# Table of formation energy, mean nearest-neighbour distance and density for crystals of space group P4/mmm

We have now calculated the formation energy, mean nearest-neighbour distance and density for 10 crystals of space group P4/mmm, using HSE06 in the unnamed plane-wave code, and the results are collected in the table. The mean atomic mass is given by the formula of each crystal and is not an output of the calculations.

| crystal | formation energy (eV/atom) | mean nearest-neighbour distance (Å) | density (g/cm³) | mean atomic mass (u) |
|---|---|---|---|---|
| VAu3 | −0.234 | 2.819 | 15.735 | 160.5 |
| InMo3 | 0.270 | 2.720 | 9.908 | 100.7 |
| VAg3 | 0.051 | 2.873 | 8.991 | 93.6 |
| Nb5Co4W | 0.306 | 2.649 | 10.175 | 88.4 |
| AlInSe2 | −0.404 | 2.818 | 5.473 | 74.9 |
| CdSnS2 | −0.465 | 2.812 | 5.499 | 73.8 |
| TiAlCu2 | −0.213 | 2.597 | 6.062 | 50.5 |
| NbMoSi4 | −0.515 | 2.615 | 6.016 | 50.2 |
| NbAl5Ni4 | −0.668 | 2.513 | 6.057 | 46.3 |
| SrCaO2 | −2.830 | 2.495 | 4.260 | 39.9 |

On the whole, the formation energy follows the mean atomic mass upward, although some crystals may not fit the trend. Compare VAu3 with Nb5Co4W. The mean atomic mass is higher for VAu3 (160.5 u against 88.4 u), but the formation energy of VAu3 is lower (−0.234 eV/atom against 0.306 eV/atom).

Likewise, AlInSe2 has a higher mean atomic mass than TiAlCu2 (74.9 u and 50.5 u), while its formation energy is lower, with −0.404 eV/atom for AlInSe2 and −0.213 eV/atom for TiAlCu2. At the top end of the formation energy column is Nb5Co4W (0.306 eV/atom), and at the bottom end is SrCaO2 (−2.830 eV/atom).